# Values of densities of states near the Fermi level for crystals that contain nitrogen

In the following table, 10 crystals that contain nitrogen are compared by their densities of states near the Fermi level, as calculated with PBEsol in FLEUR. Unlike the other columns, the mean atomic mass is derived from the formula rather than from the calculations.

| crystal | DOS within 0.2 eV of the Fermi level (states/eV per atom) | mean atomic mass (u) |
|---|---|---|
| La3InN (Pm-3m) | 0.53 | 109 |
| Hf4CN2 (I-4m2) | 0.56 | 108 |
| In3AsPN (P3m1) | 0.12 | 77 |
| Ga2SbN (P-4m2) | 0.44 | 69 |
| Zr2HfN3 (I4/mmm) | 0.31 | 67 |
| Pd4SnN4 (P-43m) | 0.93 | 67 |
| TiWCN (P4/mmm) | 0.45 | 64 |
| HfTiVN3 (I4mm) | 0.51 | 53 |
| Nb3VN4 (R-3m) | 0.58 | 48 |
| HfTi3CN3 (P4mm) | 0.35 | 47 |

The mean atomic mass and the density of states near the Fermi level of these crystals show no evident connection. The highest density of states near the Fermi level belongs to Pd4SnN4 (0.93 states/eV per atom), the lowest to In3AsPN (0.12 states/eV per atom). Calculations of this kind do not show whether all of these crystals can be made, and some of them exist only on paper.